The table below lists the maximum gap near the Fermi level, distance to the site's neighbours and change in volume per atom of 7 molybdenum-doped crystals, all calculated with PBEsol in Quantum ESPRESSO.

| crystal | crystal structure | defect | max. gap near the Fermi level (eV) | mean distance to neighbours (Å) | change in volume (%) |
|---|---|---|---|---|---|
| TaAlO4 | P2/c | Mo-doped, cell of 24 atoms | 2.244 | 1.97 | -0.341 |
| Li2TaNbO6 | R3 | Mo-doped, cell of 40 atoms | 2.489 | 1.95 | -0.397 |
| K2TaNbO6 | P4/mmm | Mo-doped, cell of 40 atoms | 1.386 | 1.95 | -0.733 |
| NaLiTa2O6 | R3 | Mo-doped, cell of 40 atoms | 2.311 | 1.94 | -0.382 |
| Li2ZrWO6 | R3 | Mo-doped, cell of 40 atoms | 2.824 | 1.92 | -0.105 |
| CaWO4 | I4_1/a | Mo-doped, cell of 24 atoms | 3.628 | 1.78 | -0.074 |
| SrWO4 | I4_1/a | Mo-doped, cell of 24 atoms | 3.946 | 1.78 | -0.061 |

The distance to the site's neighbours and the maximum gap near the Fermi level broadly run against each other here. Where the distance to the site's neighbours is larger, the maximum gap near the Fermi level is mostly smaller. Compare Mo-doped TaAlO4 with Mo-doped K2TaNbO6. Although Mo-doped TaAlO4 has a larger distance to the site's neighbours (1.97 Å versus 1.95 Å), its maximum gap near the Fermi level is larger (2.244 eV versus 1.386 eV).